## Outward shift of the neighbours and defect formation energy of calcium vacancies from calculation

Here you find 14 calcium vacancies with their outward shift of the neighbours and defect formation energy, each calculated with PBE in VASP 6.6.1.

| crystal | crystal structure | defect | mean outward shift of neighbours (Å) | defect formation energy (eV) |
|---|---|---|---|---|
| CaN2 | I4/mmm | Ca vacancy, cell of 23 atoms | 0.05 | 0.846 |
| CaZrIn3Sn3 | P4mm | Ca vacancy, cell of 31 atoms | -0.10 | 1.543 |
| CaAl2GeC | P3m1 | Ca vacancy, cell of 29 atoms | -0.10 | 2.097 |
| CaGa2Sb2 | R-3m | Ca vacancy, cell of 34 atoms | -0.05 | 2.262 |
| CaCo2As2 | I4/mmm | Ca vacancy, cell of 24 atoms | 0.00 | 2.654 |
| CaZn2Sb2 | P-3m1 | Ca vacancy, cell of 29 atoms | -0.10 | 2.757 |
| Ca3LaSi8 | P-4m2 | Ca vacancy (site 2 of 2), cell of 23 atoms | -0.04 | 2.896 |
| CaNi2Si2 | I4/mmm | Ca vacancy, cell of 24 atoms | -0.01 | 3.447 |
| CaZrPt6 | P4/mmm | Ca vacancy, cell of 31 atoms | -0.09 | 3.587 |
| Ca3BN3 | P4/mmm | Ca vacancy (6-fold site), cell of 27 atoms | 0.15 | 4.902 |
| Ca3PCl3 | Pm-3m | Ca vacancy, cell of 27 atoms | 0.10 | 5.139 |
| CaS | I4/mmm | Ca vacancy, −1.5% biaxial strain in the (001) plane, cell of 31 atoms | 0.07 | 7.222 |
| CaCN2 | R-3m | Ca vacancy, cell of 31 atoms | 0.26 | 7.720 |
| Sr2CaO3 | P-3m1 | Ca vacancy, −2.4% biaxial strain in the (0001) plane, cell of 23 atoms | 0.19 | 8.116 |

As the defect formation energy rises, the outward shift of the neighbours tends to rise too. The tendency breaks for the Ca vacancy in CaZn2Sb2 and the Ca vacancy in CaN2. With 2.757 eV against 0.846 eV, the defect formation energy of the Ca vacancy in CaZn2Sb2 is higher, yet its outward shift of the neighbours (-0.10 Å) is smaller than that of the Ca vacancy in CaN2 (0.05 Å). The Ca vacancy in CaZrPt6 and the Ca vacancy in CaCo2As2 also break the trend: the Ca vacancy in CaZrPt6 has the higher defect formation energy (3.587 eV against 2.654 eV), yet its outward shift of the neighbours is smaller (-0.09 Å against 0.00 Å). If you average the outward shift of the neighbours over the 3 crystals that contain nitrogen, you get 0.15 Å. For the remaining crystals you get -0.01 Å.

All defects are neutral, and their energies refer to atoms exchanged with the pure elements.